**Calculated band gap, density and volume per atom of crystals of space group P6_3/mmc that contain carbon**

The table lists the band gap, density and volume per atom of 6 crystals of space group P6_3/mmc that contain carbon, calculated with r2SCAN in VASP.

```
crystal	band gap (eV)	density (g/cm³)	volume per atom (Å³)
Hf3C2	0.00	12.331	15.1
LiAlC	2.17	2.121	12.0
LiBC	1.09	2.172	7.6
Zr3Al3C5	0.00	5.135	12.2
LiGaC	1.30	3.992	12.3
LiInC	0.35	4.873	15.2
```

Where the density is higher, the band gap is usually smaller. LiGaC and LiBC run against this tendency: LiGaC has the higher density (3.992 g/cm³ against 2.172 g/cm³), yet its band gap is larger (1.30 eV against 1.09 eV).